For 10 films with (110) faces, I computed the work function and density of states near the Fermi level with SIESTA 5.4.2 at the AM05 level, and the results are collected in the following table. The geometry of each crystal comes from a prior relaxation with PBEsol.

```
crystal,crystal structure,film,work function (eV),DOS within 0.2 eV of the Fermi level (states/eV per atom)
LaB6(110),Pm-3m,11.7 Å,4.8,0.21
TiTaC2(110),P4/mmm,8.8 Å,3.6,0.24
HfTi2N3(110),I4/mmm,6.5 Å,2.4,0.35
RuO2(110),Pa-3,5.1 Å,4.6,0.61
TiTaSi4(110),F222,6.2 Å,4.0,0.64
Nb2W3(110),C2/m,8.5 Å,3.8,0.68
CoGe(110),CsCl type,10.2 Å,4.5,0.73
FePt(110),P4/mmm,5.7 Å,4.8,1.01
FeNi(110),P4/mmm,7.0 Å,4.2,1.06
TiAl(110),Pmmm,7.1 Å,3.9,1.09
```

No clear trend links the work functions in the table to the densities of states near the Fermi level. The 4 crystals that contain titanium have a mean work function of 3.5 eV, and the others one of 4.5 eV.